# Calculated minimum direct gap and volume per atom for crystals that contain tungsten

For 6 crystals that contain tungsten, the minimum direct gap and volume per atom were calculated with r2SCAN, using VASP, and are collected in the following table.

```
crystal	structure	minimum direct gap (eV)	volume per atom (Å³)
CrW3O12	Cm	1.4	13.722
ZrWO5	Pm	1.3	13.691
La2WO6	P2_12_12_1	3.7	14.869
In6WO12	R-3	2.7	12.398
YWN3	C2/c	2.9	15.199
Mg3WO6	R-3	3.8	10.875
```

The largest volume per atom in the table is found for YWN3 (15.199 Å³), and the smallest for Mg3WO6 (10.875 Å³). No clear tendency is found when the volume per atom is compared with the minimum direct gap in this set.